For 10 point defects in crystals that contain germanium we compute the maximum atomic spin moment and maximum gap near the Fermi level with WC, using SIESTA, and collect the results in the table below. The geometries rest on r2SCAN, with which we relax each crystal before the calculations reported here.

| crystal | crystal structure | defect | max. spin moment of an atom (μB) | max. gap near the Fermi level (eV) |
|---|---|---|---|---|
| TlAgGeF6 | F-43m | Ge-on-Ag antisite, cell of 36 atoms | 0.26 | 3.029 |
| GeO2 | Pbcn | B-doped, cell of 24 atoms | 0.47 | 1.530 |
| Zr3GeO8 | I-42m | Lu-doped, cell of 24 atoms | 0.10 | 3.850 |
| In2SiGeO7 | Cm | P-doped, cell of 33 atoms | 0.56 | 0.693 |
| Si2GeN4 | P1 | Si vacancy (site 8 of 8), cell of 27 atoms | 0.81 | 2.385 |
| ZrHfTiGeO8 | I-4 | Cu interstitial, cell of 25 atoms | 0.69 | 1.551 |
| La2MgGeO6 | R-3 | Sb-doped, cell of 70 atoms | 0.26 | 3.306 |
| MnGeO3 | R-3 | Sn-doped, cell of 40 atoms | 4.43 | 1.004 |
| Si3Ge3N8 | P-6 | Si vacancy, cell of 27 atoms | 0.86 | 2.287 |
| Cd2GeSn2O8 | C2/m | V-doped, cell of 26 atoms | 0.91 | 0.990 |

A larger maximum atomic spin moment tends to go with a smaller maximum gap near the Fermi level in this table. Compare the Si vacancy in Si2GeN4 with B-doped GeO2. The maximum atomic spin moment of the Si vacancy in Si2GeN4 is larger (0.81 μB against 0.47 μB), while its maximum gap near the Fermi level is larger (2.385 eV against 1.530 eV).